Computed values of effective electron mass and volume per atom: crystals that contain tin

For each of 9 crystals that contain tin, the table gives effective electron mass and volume per atom. The values come from calculations with vdW-DF-cx, carried out in SIESTA 5.4.2.

| crystal | electron mass (mₑ) | volume per atom (Å³) |
|---|---|---|
| SnCl4 (P2/c) | 0.77 | 26.92 |
| GeSnS4 (P-3m1) | 0.38 | 20.97 |
| MgSn3O4 (P4mm) | 0.43 | 17.48 |
| CaSn3O4 (Cm) | 0.69 | 16.78 |
| SnBN2Cl (I-4m2) | 0.21 | 13.81 |
| Sc2GeSnO7 (Cm) | 0.50 | 13.40 |
| MgCdGeSnO6 (R3) | 0.21 | 11.36 |
| GeSnO4 (Pmn2_1) | 0.15 | 11.21 |
| Zn4SiSnO8 (F-43m) | 0.23 | 10.84 |

The largest volume per atom in the table belongs to SnCl4 (26.92 Å³), the smallest volume per atom to Zn4SiSnO8 (10.84 Å³). The table shows a tendency for the effective electron mass to be larger in crystals whose volume per atom is larger. Against the trend, GeSnS4, although its volume per atom (20.97 Å³) is larger than that of CaSn3O4 (16.78 Å³), has an effective electron mass of 0.38 mₑ, which is smaller than the 0.69 mₑ of CaSn3O4. The 6 crystals that contain oxygen have a mean volume per atom of 13.51 Å³, the remaining ones a mean of 20.57 Å³.